**Crystals of space group Im-3m: Debye temperature, Young's modulus and mean nearest-neighbour distance**

Listed here are 8 crystals of space group Im-3m together with their Debye temperature, Young's modulus and mean nearest-neighbour distance. The calculations used PBE as implemented in the unnamed plane-wave code.

<table>
<tr><th>crystal</th><th>elastic Debye temperature (K)</th><th>Young's modulus (GPa)</th><th>mean nearest-neighbour distance (Å)</th></tr>
<tr><td>Al3Ru4Ge</td><td>492.26</td><td>274.4</td><td>2.6013</td></tr>
<tr><td>Al4CoRu3</td><td>529.76</td><td>268.8</td><td>2.5752</td></tr>
<tr><td>Al3GaCo4</td><td>560.66</td><td>256.1</td><td>2.4757</td></tr>
<tr><td>AlRu4Ge3</td><td>393.82</td><td>208.7</td><td>2.6160</td></tr>
<tr><td>AlGa3Co4</td><td>444.99</td><td>201.2</td><td>2.4885</td></tr>
<tr><td>La4Mg3Zn</td><td>225.29</td><td>53.9</td><td>3.3885</td></tr>
<tr><td>Li4Mg3Bi</td><td>295.34</td><td>46.2</td><td>2.9854</td></tr>
<tr><td>Li4MgHg3</td><td>187.12</td><td>41.7</td><td>2.8844</td></tr>
</table>

As a rule, the entries with a larger mean nearest-neighbour distance are those with a lower Debye temperature. Al3Ru4Ge and AlGa3Co4 go against this: Al3Ru4Ge has the larger mean nearest-neighbour distance of the two (2.6013 Å against 2.4885 Å), yet its Debye temperature is higher, 492.26 K against 444.99 K. Of all entries, La4Mg3Zn has the largest mean nearest-neighbour distance (3.3885 Å) and Al3GaCo4 the smallest (2.4757 Å).